Crystals of space group P1 and their calculated effective hole mass, effective electron mass and formation energy

We calculate the effective hole mass, effective electron mass and formation energy of 9 crystals of space group P1 with PBE, using VASP 6.6.1, and collect the values in the table below. Whether every crystal in this list can be made remains open, since calculations like these do not address it. Some are known only on paper.

<table>
<tr><th>crystal</th><th>hole mass (mₑ)</th><th>electron mass (mₑ)</th><th>formation energy (eV/atom)</th></tr>
<tr><td>YAl6GaO12</td><td>4.3</td><td>0.368</td><td>-2.870</td></tr>
<tr><td>Sc2GaInO6</td><td>2.6</td><td>0.403</td><td>-2.538</td></tr>
<tr><td>ZrTiSi2N4O2</td><td>2.0</td><td>2.681</td><td>-1.743</td></tr>
<tr><td>Mg4Hf2SiSnN8</td><td>2.2</td><td>0.374</td><td>-1.028</td></tr>
<tr><td>Cs2Ga2TeS3</td><td>1.6</td><td>0.795</td><td>-0.976</td></tr>
<tr><td>AlGa3InN5</td><td>0.4</td><td>0.148</td><td>-0.509</td></tr>
<tr><td>Zn4Si2GeSnN8</td><td>0.6</td><td>0.221</td><td>-0.411</td></tr>
<tr><td>Al2GaIn3P6</td><td>0.2</td><td>0.111</td><td>-0.385</td></tr>
<tr><td>AlGaIn6P8</td><td>0.2</td><td>0.079</td><td>-0.282</td></tr>
</table>

Of the crystals in the table, 3 contain oxygen. Their mean effective hole mass is 3.0 mₑ, that of the others 0.9 mₑ. On the whole, the formation energy falls as the effective hole mass rises, with some exceptions. An exception is Mg4Hf2SiSnN8: its effective hole mass of 2.2 mₑ is larger than that of ZrTiSi2N4O2 (2.0 mₑ), while its formation energy of -1.028 eV/atom is higher than that of ZrTiSi2N4O2 (-1.743 eV/atom).